Here we collect 8 crystals that contain silicon. For each, the bulk modulus, transverse speed of sound and elastic constant C33 were calculated with PET-OMat-S, using UPET 0.3.1.

```
crystal,structure,bulk modulus (GPa),transverse speed of sound (km/s),C33 (GPa)
NbMoSiC,P3m1,218,3.64,414.66
TaNbWSi6,I4mm,183,4.05,407.40
Fe7Si4,P-6m2,173,3.13,240.19
AuSi,NiAs type,103,0.92,155.30
NdFeAgSi3,P-6m2,97,2.17,256.59
Si7Sn,P-4m2,77,4.08,127.95
SiGe3Sn2,P3m1,51,2.55,109.70
MnCuAgSiTe4,I-4,45,1.77,59.51
```

Crystals with a higher bulk modulus mostly have a higher elastic constant C33 as well, although this is a tendency rather than a strict rule. Not every pair follows this. Although Fe7Si4 has a higher bulk modulus than NdFeAgSi3 (173 GPa against 97 GPa), its elastic constant C33 is lower (240.19 GPa against 256.59 GPa). Among these crystals, NbMoSiC has the highest elastic constant C33, at 414.66 GPa, and MnCuAgSiTe4 the lowest elastic constant C33, at 59.51 GPa.

Calculations of this kind do not tell us whether all of these crystals can actually be made. Some of them exist only on paper.